We calculate the elastic constant C12, Young's modulus, Poisson's ratio and density of 11 crystals that contain molybdenum with MACE-MPA-0, using MACE 0.3.16, and collect the results below.

```
crystal   structure  C12 (GPa)  Young's modulus (GPa)  Poisson's ratio  density (g/cm³)
AlMo4Se8      F-43m         61                  95.27             0.31             6.39
FeMo4Se8      F-43m         58                 100.88             0.30             6.65
V5Mo3        P4/mmm        149                 146.17             0.40             7.86
TiCo4Mo       F-43m        140                 164.98             0.34             8.57
TaVMo          P3m1        197                 170.23             0.38            11.44
NbVMo2       P4/mmm        261                 175.14             0.38             8.80
Zr4MoN5        R-3m        171                 264.45             0.32             7.40
NbMo3          R-3m        212                 271.15             0.34             9.71
TaCo6Mo      P4/mmm        174                 309.76             0.27            11.00
TaIr2Mo      P4/mmm        158                 355.96             0.31            17.73
NbMo2N3       P-3m1        264                 473.47             0.29             8.78
```

The Young's modulus and the density mostly increase together across the table. One exception is NbMo2N3 compared with TaVMo. Its Young's modulus is higher (473.47 GPa against 170.23 GPa), while its density is lower (8.78 g/cm³ against 11.44 g/cm³).